We consider 11 point defects in crystals that contain tantalum. Their defect formation energy and density of states near the Fermi level, given in the table, are results of PBE calculations carried out in GPAW.

| crystal | crystal structure | defect | defect formation energy (eV) | DOS within 0.4 eV of the Fermi level (states/eV per atom) |
|---|---|---|---|---|
| TaNb3C4 | P-6m2 | Ta vacancy, cell of 31 atoms | 4.58 | 0.355 |
| TaNb4N5 | P-6m2 | N vacancy (site 2 of 3), cell of 39 atoms | 4.41 | 0.236 |
| Ta3NbC4 | R-3m | Ta vacancy (site 1 of 2), cell of 31 atoms | 4.40 | 0.323 |
| Ta2Mo2CN3 | P3m1 | Ta vacancy (next to 6 N), cell of 31 atoms | 3.87 | 0.432 |
| TaNb2N3 | P-6m2 | Ta vacancy, cell of 23 atoms | 3.67 | 0.282 |
| Ta2W2Si7Ge | Imm2 | Si vacancy (site 4 of 7), cell of 23 atoms | 2.86 | 0.376 |
| Ta2Si | I4/mcm | Ta-on-Si antisite, cell of 24 atoms | 2.23 | 0.736 |
| TiTaAl4 | Amm2 | Al vacancy (site 3 of 4), cell of 35 atoms | 1.94 | 0.448 |
| Ti2TaNbSi4 | Pmmm | Si-on-Nb antisite, cell of 32 atoms | 1.33 | 0.598 |
| Ti2TaNbRu4 | P4/mmm | Ru-on-Ta antisite, cell of 32 atoms | 0.93 | 0.790 |
| TaAl6Cu2Mo2 | Cm | Ta-on-Mo antisite (next to 8 Al, 3 Cu and 1 Mo), cell of 33 atoms | 0.07 | 0.463 |

The defect formation energy is highest for the Ta vacancy in TaNb3C4, which reaches 4.58 eV, and lowest for the Ta-on-Mo antisite in TaAl6Cu2Mo2, which has 0.07 eV. On the whole, crystals with a higher defect formation energy have a lower density of states near the Fermi level. Consider, as a counterexample, the Ta vacancy in TaNb3C4 and the Ta vacancy in TaNb2N3. The defect formation energy is 4.58 eV for the Ta vacancy in TaNb3C4 and 3.67 eV for the Ta vacancy in TaNb2N3, whereas the density of states near the Fermi level is 0.355 states/eV per atom and 0.282 states/eV per atom, so the density of states near the Fermi level of the Ta vacancy in TaNb3C4 is higher despite its higher defect formation energy. The mean defect formation energy is 4.28 eV among the 3 crystals that contain carbon and 2.18 eV among the rest.

All defects considered here are neutral. Their energies are given for atoms exchanged with the pure elements.